Poisson's ratio, longitudinal speed of sound and Debye temperature of crystals of two elements

We calculated the Poisson's ratio, longitudinal speed of sound and Debye temperature of 10 crystals of two elements with AM05, using SIESTA, and collected the results in the table. The formula alone determines the mean atomic mass, so that column is not a result of the calculations.

| crystal | Poisson's ratio | mean atomic mass (u) | longitudinal speed of sound (km/s) | elastic Debye temperature (K) |
|---|---|---|---|---|
| MoN2 (P6_3/mmc) | 0.2424 | 41 | 9.33 | 853.5 |
| GeO2 (rutile) | 0.2746 | 35 | 7.73 | 670.2 |
| NiO (R-3m) | 0.3499 | 37 | 6.75 | 527.4 |
| AlNi (R-3m) | 0.3065 | 43 | 6.59 | 503.4 |
| Nb2O5 (C2/m) | 0.3316 | 38 | 5.37 | 347.4 |
| GaAs (wurtzite) | 0.2374 | 72 | 4.87 | 330.4 |
| BaO (rock salt) | 0.2685 | 77 | 4.64 | 312.2 |
| Mg2Pb (antifluorite) | 0.2530 | 85 | 3.76 | 237.8 |
| NaHg3 (Cu3Au type) | 0.3614 | 156 | 2.82 | 161.8 |
| CsCl (CsCl type) | 0.2651 | 84 | 2.74 | 156.5 |

MoN2 has the highest longitudinal speed of sound, 9.33 km/s, and CsCl the lowest, 2.74 km/s. If you sort the table by longitudinal speed of sound, it is also sorted by Debye temperature, with no exception.